# A table of substitution energy, change in volume per atom and distance to the site's neighbours for indium-doped crystals

In this example, MACE 0.3.16 and MACE-MPA-0 were used to calculate the substitution energy, change in volume per atom and distance to the site's neighbours for 14 indium-doped crystals, and the results are collected in the table below.

```
crystal	crystal structure	defect	substitution energy (eV)	change in volume (%)	mean distance to neighbours (Å)
Zn2CdS3	I-4m2	In-doped, cell of 30 atoms	0.44	-0.3	2.510
IrRu	R-3m	In-doped, cell of 32 atoms	0.97	1.0	2.787
CoNiSi4	P4/nmm	In-doped, cell of 48 atoms	1.52	1.3	2.507
Mg3ZnS4	P-6m2	In-doped, cell of 32 atoms	0.70	1.4	2.626
AlRu2Mo	Heusler	In-doped, cell of 32 atoms	1.78	1.5	2.759
ZnHgS2	P3m1	In-doped, cell of 36 atoms	0.44	1.6	2.537
Li3Ga2Ag3	P-6m2	In-doped, cell of 24 atoms	0.02	2.0	2.920
Zn2Sn3O8	P6_3mc	In-doped, cell of 26 atoms	-0.40	2.6	2.217
HfPtSi	Pnma	In-doped, cell of 24 atoms	2.06	2.7	2.805
CrMo3N4	P-3m1	In-doped, cell of 32 atoms	2.95	2.7	2.238
Y2Si2O7	P2_1/m	In-doped, cell of 44 atoms	6.36	2.8	2.037
SiS2	I-42d	In-doped, cell of 48 atoms	1.05	2.9	2.475
ZrSiC2	R3m	In-doped, cell of 28 atoms	0.34	2.9	2.420
Ba2LaTaCu2O8	P4/mmm	In-doped, cell of 28 atoms	-1.34	3.0	2.115
```

In this set of crystals, the substitution energy does not tell us much about the change in volume per atom. The two show no clear connection. Among these crystals, In-doped Y2Si2O7 has the highest substitution energy (6.36 eV). The lowest value, -1.34 eV, is found for In-doped Ba2LaTaCu2O8. Splitting the table into two groups helps. Those that contain silicon, 5 crystals in all, average 2.27 eV in substitution energy, compared with 0.62 eV for the rest.

Here every defect is neutral, and the energies assume that atoms are exchanged with the pure elements.